The following table gives 12 point defects in crystals that contain arsenic together with their density of states near the Fermi level and distance to the site's neighbours, as obtained from PBEsol calculations run in VASP.

```json
[
  {"crystal": "GaAl3As4", "crystal structure": "C2/m", "defect": "25% Se, −1.2% biaxial strain in the (11-20) plane", "DOS within 0.4 eV of the Fermi level (states/eV per atom)": 0.187, "mean distance to neighbours (Å)": 2.74},
  {"crystal": "Ga6AsN5", "crystal structure": "P3m1", "defect": "16.7% Sn", "DOS within 0.4 eV of the Fermi level (states/eV per atom)": 0.199, "mean distance to neighbours (Å)": 2.35},
  {"crystal": "MoAs2", "crystal structure": "C2/m", "defect": "25% Ta", "DOS within 0.4 eV of the Fermi level (states/eV per atom)": 0.421, "mean distance to neighbours (Å)": 2.81},
  {"crystal": "Li4Fe4As3P", "crystal structure": "Amm2", "defect": "12.5% Au", "DOS within 0.4 eV of the Fermi level (states/eV per atom)": 0.577, "mean distance to neighbours (Å)": 2.78},
  {"crystal": "ThSc3As4", "crystal structure": "Pm-3m", "defect": "12.5% Sn", "DOS within 0.4 eV of the Fermi level (states/eV per atom)": 0.313, "mean distance to neighbours (Å)": 2.91},
  {"crystal": "Ga2AsN", "crystal structure": "R3m", "defect": "C-doped, cell of 28 atoms", "DOS within 0.4 eV of the Fermi level (states/eV per atom)": 0.130, "mean distance to neighbours (Å)": 2.05},
  {"crystal": "PtAs", "crystal structure": "NiAs type", "defect": "6.25% Ge", "DOS within 0.4 eV of the Fermi level (states/eV per atom)": 0.494, "mean distance to neighbours (Å)": 2.58},
  {"crystal": "Mo2As3P", "crystal structure": "Cm", "defect": "Sn-doped, cell of 36 atoms", "DOS within 0.4 eV of the Fermi level (states/eV per atom)": 0.360, "mean distance to neighbours (Å)": 2.70},
  {"crystal": "CdSnAs2", "crystal structure": "R-3m", "defect": "Ga-doped, cell of 28 atoms", "DOS within 0.4 eV of the Fermi level (states/eV per atom)": 0.515, "mean distance to neighbours (Å)": 2.67},
  {"crystal": "BaRh2As2", "crystal structure": "I4/mmm", "defect": "25% Ru", "DOS within 0.4 eV of the Fermi level (states/eV per atom)": 0.549, "mean distance to neighbours (Å)": 2.40},
  {"crystal": "Hg2AsI", "crystal structure": "R3m", "defect": "Te-doped, cell of 28 atoms", "DOS within 0.4 eV of the Fermi level (states/eV per atom)": 0.153, "mean distance to neighbours (Å)": 2.85},
  {"crystal": "CaCo2As2", "crystal structure": "I4/mmm", "defect": "Ni-doped, cell of 25 atoms", "DOS within 0.4 eV of the Fermi level (states/eV per atom)": 0.651, "mean distance to neighbours (Å)": 2.34}
]
```

- At one end of the range is Ni-doped CaCo2As2, whose density of states near the Fermi level is highest in the table at 0.651 states/eV per atom, and at the other end is C-doped Ga2AsN, whose density of states near the Fermi level is lowest, at 0.130 states/eV per atom.
- If you compare the distance to the site's neighbours with the density of states near the Fermi level crystal by crystal, no clear trend appears.
- The 3 crystals that contain gallium have a mean density of states near the Fermi level of 0.172 states/eV per atom, while the rest average 0.448 states/eV per atom.